Using VASP with PBE, the mean nearest-neighbour distance and maximum atomic spin moment were calculated for 7 sheets that contain rhenium. The table below shows what came out.

| crystal | mean nearest-neighbour distance (Å) | max. spin moment of an atom (μB) |
|---|---|---|
| Cu2ReBr6 | 2.395 | 2.19 |
| ReW2SeS5 | 2.420 | 0.53 |
| Re2WS6 | 2.385 | 0.47 |
| Re3Se5S | 2.480 | 0.41 |
| Ti2ReSn2Se10 | 2.581 | 0.38 |
| ReWMo2Te8 | 2.714 | 0.34 |
| CrReO6 | 1.767 | 0.21 |

If we compare the mean nearest-neighbour distance with the maximum atomic spin moment, no clear pattern appears. Knowing one of them here does not tell us much about the other. It is instructive to compare Cu2ReBr6 with ReW2SeS5. Their mean nearest-neighbour distance is almost the same (2.395 Å and 2.420 Å), yet the maximum atomic spin moment is 2.19 μB for Cu2ReBr6 and 0.53 μB for ReW2SeS5. The crystal with the largest maximum atomic spin moment is Cu2ReBr6 (2.19 μB), and the one with the smallest maximum atomic spin moment is CrReO6 (0.21 μB).